## Crystals of space group R-3m: Debye temperature, minimum optical phonon frequency, elastic constant C11 and bulk modulus

This table holds calculated Debye temperature, minimum optical phonon frequency, elastic constant C11 and bulk modulus for 12 crystals of space group R-3m. The calculations used PET-OMat-S as implemented in UPET.

```json
[
  {"crystal": "GaAlN2", "elastic Debye temperature (K)": 823, "min. optical phonon at Γ (cm⁻¹)": 182.4, "C11 (GPa)": 480, "bulk modulus (GPa)": 213.7},
  {"crystal": "ScVC2", "elastic Debye temperature (K)": 854, "min. optical phonon at Γ (cm⁻¹)": 169.7, "C11 (GPa)": 416, "bulk modulus (GPa)": 221.1},
  {"crystal": "AlCuO2", "elastic Debye temperature (K)": 592, "min. optical phonon at Γ (cm⁻¹)": 146.2, "C11 (GPa)": 279, "bulk modulus (GPa)": 165.7},
  {"crystal": "Al4CoNiRu2", "elastic Debye temperature (K)": 556, "min. optical phonon at Γ (cm⁻¹)": 139.7, "C11 (GPa)": 334, "bulk modulus (GPa)": 184.8},
  {"crystal": "Li3Fe3PdO8", "elastic Debye temperature (K)": 509, "min. optical phonon at Γ (cm⁻¹)": 111.2, "C11 (GPa)": 254, "bulk modulus (GPa)": 100.3},
  {"crystal": "Sc4InN5", "elastic Debye temperature (K)": 713, "min. optical phonon at Γ (cm⁻¹)": 94.5, "C11 (GPa)": 377, "bulk modulus (GPa)": 186.5},
  {"crystal": "EuMnO2", "elastic Debye temperature (K)": 338, "min. optical phonon at Γ (cm⁻¹)": 93.3, "C11 (GPa)": 167, "bulk modulus (GPa)": 110.0},
  {"crystal": "CoNiTe2", "elastic Debye temperature (K)": 190, "min. optical phonon at Γ (cm⁻¹)": 88.7, "C11 (GPa)": 113, "bulk modulus (GPa)": 86.0},
  {"crystal": "Fe2CoPd", "elastic Debye temperature (K)": 301, "min. optical phonon at Γ (cm⁻¹)": 66.9, "C11 (GPa)": 228, "bulk modulus (GPa)": 166.8},
  {"crystal": "Ni2PdPt", "elastic Debye temperature (K)": 352, "min. optical phonon at Γ (cm⁻¹)": 62.2, "C11 (GPa)": 320, "bulk modulus (GPa)": 197.0},
  {"crystal": "InBiN2", "elastic Debye temperature (K)": 331, "min. optical phonon at Γ (cm⁻¹)": 24.3, "C11 (GPa)": 229, "bulk modulus (GPa)": 152.5},
  {"crystal": "Sn5Te3Se2", "elastic Debye temperature (K)": 194, "min. optical phonon at Γ (cm⁻¹)": -37.7, "C11 (GPa)": 66, "bulk modulus (GPa)": 40.3}
]
```

Of all entries, GaAlN2 shows the highest minimum optical phonon frequency (182.4 cm⁻¹) and Sn5Te3Se2 the lowest minimum optical phonon frequency (-37.7 cm⁻¹). A higher minimum optical phonon frequency mostly goes with a higher Debye temperature in this table. CoNiTe2 has a higher minimum optical phonon frequency than InBiN2 (88.7 cm⁻¹ against 24.3 cm⁻¹). Its Debye temperature is nevertheless lower: 190 K against 331 K. Although Sc4InN5 and EuMnO2 are close in minimum optical phonon frequency (94.5 cm⁻¹ and 93.3 cm⁻¹), the Debye temperature of Sc4InN5 is 713 K and that of EuMnO2 is 338 K. The table lists phonon frequencies, with imaginary ones written as negative numbers. A single imaginary frequency is enough to show that the structure is not stable in this form.